All values in the table were calculated with RPBE using GPAW 26.7.0. They cover the ionisation energy, electron affinity and minimum direct gap of 10 films that contain selenium. The structures used here come from an earlier relaxation with PBEsol.

| crystal | crystal structure | film | ionisation energy (eV) | electron affinity (eV) | minimum direct gap (eV) |
|---|---|---|---|---|---|
| Zn4CdSe4S(100) | Imm2 | 4.0 Å | 5.680 | 2.979 | 2.70 |
| MgZnSe2(11-20) | R3m | 8.2 Å | 5.895 | 3.455 | 2.44 |
| MgCdSe2(110) | I-42d | 10.6 Å | 5.901 | 3.781 | 2.12 |
| Zr3Se2O4(100) | – | 8 Å, Se at the surface | 6.306 | 4.361 | 2.09 |
| Zn6TeSe3S2(100) | C2 | 17.9 Å | 5.399 | 3.635 | 1.76 |
| In2SeS(100) | Pmn2_1 | 8.1 Å | 5.333 | 4.293 | 1.29 |
| Sn2SeS(100) | Pmn2_1 | 8.2 Å | 4.964 | 3.933 | 1.06 |
| Hg2SeS(11-20) | P3m1 | 8.5 Å | 5.453 | 4.466 | 0.99 |
| CdSe(110) | rock salt | 4.0 Å | 4.990 | 4.031 | 0.96 |
| Sn2PbTe2Se(11-20) | P3m1 | 8.8 Å | 4.411 | 3.740 | 0.78 |

In the table, Sn2PbTe2Se(11-20) has the lowest ionisation energy, 4.411 eV, and Zr3Se2O4(100) the highest, 6.306 eV. The minimum direct gap follows the ionisation energy in most cases: a higher ionisation energy, a larger minimum direct gap. Zr3Se2O4(100) and Zn4CdSe4S(100) do not follow this: Zr3Se2O4(100) has the higher ionisation energy (6.306 eV against 5.680 eV), but its minimum direct gap is smaller (2.09 eV against 2.70 eV).